This table gives the volume per atom, elastic constant C13 and elastic constant C33 of 8 crystals of space group P6/mmm. The figures were calculated, using r2SCAN within the unnamed code.

| crystal | volume per atom (Å³) | C13 (GPa) | C33 (GPa) |
|---|---|---|---|
| LaH2F | 17.6 | 10 | 233.58 |
| WO3 | 14.9 | 36 | 613.72 |
| ZrHfBe10 | 10.3 | 48 | 288.76 |
| Mn3CdGe2 | 17.4 | 49 | 153.71 |
| Ti | 17.0 | 52 | 269.55 |
| CaPd5 | 17.9 | 92 | 241.87 |
| ScNbB4 | 9.5 | 107 | 434.69 |
| NbB2 | 9.2 | 194 | 439.09 |

The volume per atom and the elastic constant C33 tend to move in opposite directions: a larger volume per atom mostly goes with a lower elastic constant C33. Compare WO3 with ScNbB4. The volume per atom is 14.9 Å³ for WO3 and 9.5 Å³ for ScNbB4, so WO3 has the larger volume per atom, but its elastic constant C33 is higher: 613.72 GPa against 434.69 GPa. The largest volume per atom in the table belongs to CaPd5, at 17.9 Å³, and the smallest to NbB2, at 9.2 Å³.